### Density, volume per atom and formation energy across crystals of space group R-3m

Below are density, volume per atom and formation energy of 13 crystals of space group R-3m. None of the values is measured. They were computed in UPET with PET-OMAD-S. Mean atomic mass is derived from the formula. It is not an output of the calculations.

| crystal | density (g/cm³) | volume per atom (Å³) | mean atomic mass (u) | formation energy (eV/atom) |
|---|---|---|---|---|
| Mg4InSb | 3.584 | 25.777 | 56 | -0.1827 |
| CsLaSe2 | 5.097 | 35.003 | 107 | -1.6915 |
| Ti2CN | 5.287 | 9.559 | 30 | -1.5001 |
| YAlN2 | 5.316 | 11.237 | 36 | -1.4158 |
| Y2ScGaN4 | 5.913 | 12.234 | 44 | -1.4392 |
| SrPbSe2 | 6.405 | 29.345 | 113 | -1.2842 |
| TiCu | 6.715 | 13.775 | 56 | 0.0726 |
| GaCuTe2 | 7.397 | 21.801 | 97 | -0.0971 |
| MgPb | 7.540 | 25.491 | 116 | -0.0714 |
| TlBiS2 | 7.609 | 26.052 | 119 | -0.4363 |
| Ta4VC5 | 13.185 | 10.513 | 83 | -0.6407 |
| Hf5N4 | 13.877 | 12.610 | 105 | -1.7494 |
| PtIr | 22.138 | 14.525 | 194 | 0.0593 |

At the top of the volume per atom range is CsLaSe2, with 35.003 Å³. At the bottom is Ti2CN, with 9.559 Å³. The trend is positive. A larger volume per atom usually comes with a higher mean atomic mass.

Compare CsLaSe2 with PtIr. The volume per atom of CsLaSe2 is larger, at 35.003 Å³ against 14.525 Å³. The mean atomic mass of CsLaSe2 is lower, at 107 u against 194 u. This breaks the trend. Of the crystals listed, 4 contain nitrogen. On average, their volume per atom is 11.410 Å³. For the others it is 22.476 Å³.